Crystals that contain tungsten: elastic constant C12, Poisson's ratio and Debye temperature

For 11 crystals that contain tungsten, the elastic constant C12, Poisson's ratio and Debye temperature were calculated with PET-OMat-S using UPET, and the results are given below.

| crystal | C12 (GPa) | Poisson's ratio | elastic Debye temperature (K) |
|---|---|---|---|
| Cr4W3MoN8 (P-3m1) | 119.5 | 0.221 | 660.8 |
| Ti2Al12WMo (P4/mmm) | 109.7 | 0.229 | 543.0 |
| NbW2Si3Ge3 (I4mm) | 130.0 | 0.198 | 497.4 |
| W4MoN5 (P-6m2) | 217.9 | 0.334 | 466.0 |
| RuWN (P4/nmm) | 216.1 | 0.312 | 460.0 |
| AlCo4W (F-43m) | 171.7 | 0.310 | 444.2 |
| WMoN2 (P4/mmm) | 371.9 | 0.393 | 405.1 |
| Ni4W (I4/m) | 156.9 | 0.322 | 404.1 |
| CoW2Si3Ge3 (I4mm) | 127.7 | 0.319 | 379.0 |
| Pt2WMo (P4/mmm) | 92.2 | 0.281 | 369.3 |
| FeNiPtW (P4mm) | 91.2 | 0.306 | 355.3 |

WMoN2 has the highest elastic constant C12 in the table, 371.9 GPa, and FeNiPtW has the lowest, 91.2 GPa. As a tendency, the Poisson's ratio increases with the elastic constant C12, so crystals with a higher elastic constant C12 mostly show a higher Poisson's ratio. Compared with FeNiPtW, NbW2Si3Ge3 has a higher elastic constant C12 (130.0 GPa against 91.2 GPa) but a lower Poisson's ratio (0.198 against 0.306), which runs against the trend. Likewise, Cr4W3MoN8 has a higher elastic constant C12 than Pt2WMo (119.5 GPa and 92.2 GPa), while its Poisson's ratio is lower, with 0.221 compared with 0.281. On average, the elastic constant C12 is 231.3 GPa for the 4 crystals that contain nitrogen and 125.6 GPa for the rest. Although NbW2Si3Ge3 and CoW2Si3Ge3 are close in elastic constant C12 (130.0 GPa against 127.7 GPa), their Poisson's ratios are clearly apart: 0.198 for NbW2Si3Ge3 and 0.319 for CoW2Si3Ge3.